## Table of sheets that contain selenium with minimum direct gap and in-plane Young's modulus

The table lists the minimum direct gap and in-plane Young's modulus of 16 sheets that contain selenium. All values were calculated with PBEsol in the unnamed plane-wave code.

| crystal | minimum direct gap (eV) | in-plane Young's modulus (N/m) |
|---|---|---|
| Zr2SeS3 | 0.7 | 72.2 |
| MoTeSe | 1.4 | 100.5 |
| Sn2SeS | 1.1 | 37.0 |
| Hf3SeS5 | 1.0 | 78.4 |
| Zr3SeS5 | 1.0 | 73.4 |
| Al6TeSe3S2 | 1.9 | 71.1 |
| GeSe | 0.9 | 44.9 |
| Sc2TeSeS | 1.3 | 79.7 |
| Pb2SeS | 1.3 | 48.9 |
| Sc2Sb2Te2SeS3 | 1.5 | 66.4 |
| Sn3SeS5 | 1.1 | 68.3 |
| In6TeSe3S2 | 1.7 | 50.1 |
| Hf2SeS3 | 0.8 | 77.2 |
| GaInSe2 | 1.7 | 58.6 |
| Ga6TeSe3S2 | 2.0 | 72.0 |
| PtSe2 | 1.6 | 68.5 |

For these crystals, knowing the in-plane Young's modulus does not help to guess the minimum direct gap. Compare Zr2SeS3 with Al6TeSe3S2. The in-plane Young's modulus is almost equal, 72.2 N/m against 71.1 N/m. The minimum direct gap is not, 0.7 eV against 1.9 eV.